## Computed values of elastic constant C11, mean nearest-neighbour distance and Young's modulus for crystals that contain copper

The following table gives 9 crystals that contain copper together with their elastic constant C11, mean nearest-neighbour distance and Young's modulus, as obtained from AM05 calculations run in SIESTA.

\begin{tabular}{lrrrr}
\hline
crystal & structure & C11 (GPa) & mean nearest-neighbour distance (Å) & Young's modulus (GPa) \\
\hline
Cu3AgO2 & R-3m & 110.9 & 1.90 & 24.2 \\
CuBr & zinc blende & 56.9 & 2.45 & 31.0 \\
NiCu2 & fluorite & 170.6 & 2.33 & 37.3 \\
GaCuBTe4 & I-4 & 65.0 & 2.39 & 50.7 \\
NbCu3Te4 & P-43m & 59.8 & 2.61 & 53.5 \\
CaCu2S2 & I4/mmm & 153.5 & 2.50 & 54.8 \\
NbCu3Se4 & P-43m & 74.9 & 2.46 & 55.2 \\
SrCu2S2 & I4/mmm & 149.7 & 2.53 & 85.8 \\
BaCu2S2 & I4/mmm & 142.8 & 2.55 & 96.8 \\
\hline
\end{tabular}

A larger mean nearest-neighbour distance and a higher Young's modulus tend to go together in these crystals, even if not every crystal fits the pattern. Not every pair follows this pattern. Compare NbCu3Te4 and NbCu3Se4: NbCu3Te4 has the larger mean nearest-neighbour distance, 2.61 Å to 2.46 Å, and still its Young's modulus, 53.5 GPa, is lower than the 55.2 GPa of NbCu3Se4.